### Calculated density of states near the Fermi level and net spin moment per atom of crystals that contain hafnium

Calculations with WC in FLEUR gave the density of states near the Fermi level and net spin moment per atom of 12 crystals that contain hafnium, which are collected in this table. Structural relaxation had been done beforehand with PBEsol. The column of mean atomic mass was derived from the formulas alone.

```
crystal       structure  DOS within 0.2 eV of the Fermi level (states/eV per atom)  mean atomic mass (u)  net moment per atom (μB)
HfFe2       cubic Laves                                                       0.86                  96.7                     0.983
HfVSe4             Cmmm                                                       0.65                  90.9                     0.182
HfVO4              R-3m                                                       0.49                  48.9                     0.167
HfFe2PbO6           R32                                                       0.45                  59.3                     0.599
BaHfFe2O6           R32                                                       0.43                  52.4                     0.607
HfTi2CrN4          Cmmm                                                       0.41                  47.8                     0.129
HfNbCrN3           P3m1                                                       0.36                  60.9                     0.363
HfVCu2O4         P4/mmm                                                       0.34                  52.6                     0.292
HfCrN2            P-3m1                                                       0.34                  64.6                     0.585
Cs2HfTiBr6        P-3m1                                                       0.33                  97.2                     0.190
HfRuSn2O6         Fm-3m                                                       0.31                  61.3                     0.200
Li2HfVO4         P4/mmm                                                       0.26                  38.4                     0.232
```

In this set of crystals, the net spin moment per atom gave no clear indication of the mean atomic mass.